This page gives calculated gap between filled and empty levels and maximum atomic spin moment for 15 nitrogen-doped crystals. The calculations were done in the unnamed plane-wave code at the PBEsol level.

```json
[
  {"crystal": "Tl2O", "crystal structure": "–", "defect": "N-doped, sheet, cell of 36 atoms", "gap between filled and empty levels (eV)": 0.1, "max. spin moment of an atom (μB)": 0.470},
  {"crystal": "ThHfSi2O8", "crystal structure": "I-4m2", "defect": "N-doped, cell of 36 atoms", "gap between filled and empty levels (eV)": 0.0, "max. spin moment of an atom (μB)": 0.437},
  {"crystal": "Li7BiO6", "crystal structure": "R3", "defect": "N-doped, cell of 28 atoms", "gap between filled and empty levels (eV)": 0.6, "max. spin moment of an atom (μB)": 0.616},
  {"crystal": "GeSnO4", "crystal structure": "P2/c", "defect": "N-doped, cell of 24 atoms", "gap between filled and empty levels (eV)": 1.2, "max. spin moment of an atom (μB)": 0.602},
  {"crystal": "SiGeO4", "crystal structure": "C222_1", "defect": "N-doped, cell of 24 atoms", "gap between filled and empty levels (eV)": 0.9, "max. spin moment of an atom (μB)": 0.532},
  {"crystal": "ThO2", "crystal structure": "I4/mmm", "defect": "N-doped, −2% biaxial strain in the (001) plane, cell of 24 atoms", "gap between filled and empty levels (eV)": 0.0, "max. spin moment of an atom (μB)": 0.532},
  {"crystal": "MgCr2O4", "crystal structure": "I4_1/amd", "defect": "N-doped, cell of 28 atoms", "gap between filled and empty levels (eV)": 0.1, "max. spin moment of an atom (μB)": 2.296},
  {"crystal": "ScInCdO4", "crystal structure": "R3m", "defect": "N-doped, cell of 28 atoms", "gap between filled and empty levels (eV)": 0.7, "max. spin moment of an atom (μB)": 0.544},
  {"crystal": "MgV2O6", "crystal structure": "Amm2", "defect": "N-doped, cell of 36 atoms", "gap between filled and empty levels (eV)": 0.2, "max. spin moment of an atom (μB)": 0.447},
  {"crystal": "GaCuW2O8", "crystal structure": "P2", "defect": "N-doped, cell of 24 atoms", "gap between filled and empty levels (eV)": 0.0, "max. spin moment of an atom (μB)": 0.383},
  {"crystal": "TaNbO5", "crystal structure": "P2/m", "defect": "N-doped, cell of 28 atoms", "gap between filled and empty levels (eV)": 0.9, "max. spin moment of an atom (μB)": 0.547},
  {"crystal": "SnO2", "crystal structure": "P4_2/mnm", "defect": "N-doped, cell of 48 atoms", "gap between filled and empty levels (eV)": 0.9, "max. spin moment of an atom (μB)": 0.673},
  {"crystal": "MgTiO3", "crystal structure": "–", "defect": "N-doped, sheet, cell of 30 atoms", "gap between filled and empty levels (eV)": 0.7, "max. spin moment of an atom (μB)": 0.553},
  {"crystal": "LaSc2RuO6", "crystal structure": "R3", "defect": "N-doped, cell of 40 atoms", "gap between filled and empty levels (eV)": 0.0, "max. spin moment of an atom (μB)": 0.825},
  {"crystal": "CaCO3", "crystal structure": "R-3c", "defect": "N-doped, cell of 40 atoms", "gap between filled and empty levels (eV)": 1.3, "max. spin moment of an atom (μB)": 0.334}
]
```

- In terms of maximum atomic spin moment, N-doped CaCO3 sits at the low end with 0.334 μB and N-doped MgCr2O4 at the high end with 2.296 μB.
- There is no clear pattern linking the gap between filled and empty levels to the maximum atomic spin moment in this table.
- Crystals that contain magnesium (3 of them) have a mean maximum atomic spin moment of 1.099 μB, compared with 0.541 μB for the others.